Mean nearest-neighbour distance, minimum direct gap and density across crystals of space group I4_1md

The table lists the mean nearest-neighbour distance, minimum direct gap and density of 16 crystals of space group I4_1md, calculated with PBEsol in GPAW. Unlike the other columns, the mean atomic mass follows from the formula rather than from the calculations.

```
crystal     mean nearest-neighbour distance (Å)  minimum direct gap (eV)  mean atomic mass (u)  density (g/cm³)
PdF4                                      1.891                     0.85                  36.5              4.7
NbNO                                      1.929                     1.40                  41.0              5.3
TaAlO4                                    1.913                     2.57                  45.3              7.2
In2Te3                                    2.755                     1.23                 122.5              5.1
Al2TeS2                                   2.339                     2.62                  49.1              3.3
B2TeS2                                    1.989                     1.74                  42.7              4.3
In2TeS2                                   2.520                     1.56                  84.3              4.5
ScTaO4                                    1.982                     3.50                  48.3              6.8
PtH4                                      1.610                     2.78                  39.8              8.6
GeSnO4                                    1.918                     1.04                  42.6              6.5
SiCO4                                     1.417                     4.81                  17.3              3.0
SnSeS                                     2.619                     0.60                  76.6              5.2
TiSiO4                                    1.798                     1.57                  23.3              4.2
HfTiO4                                    1.968                     2.55                  48.4              7.0
MgAl2Se2S2                                2.462                     1.73                  42.9              3.5
Ga2TeS2                                   2.361                     2.13                  66.2              4.3
```

The mean nearest-neighbour distance and the mean atomic mass mostly increase together across the table. MgAl2Se2S2 and HfTiO4 go the other way. MgAl2Se2S2 has the larger mean nearest-neighbour distance, 2.462 Å against 1.968 Å, and still its mean atomic mass is lower, 42.9 u against 48.4 u. The mean nearest-neighbour distance increases step by step along B2TeS2 1.989 Å, Al2TeS2 2.339 Å, Ga2TeS2 2.361 Å, In2TeS2 2.520 Å, where only one element moves down its group.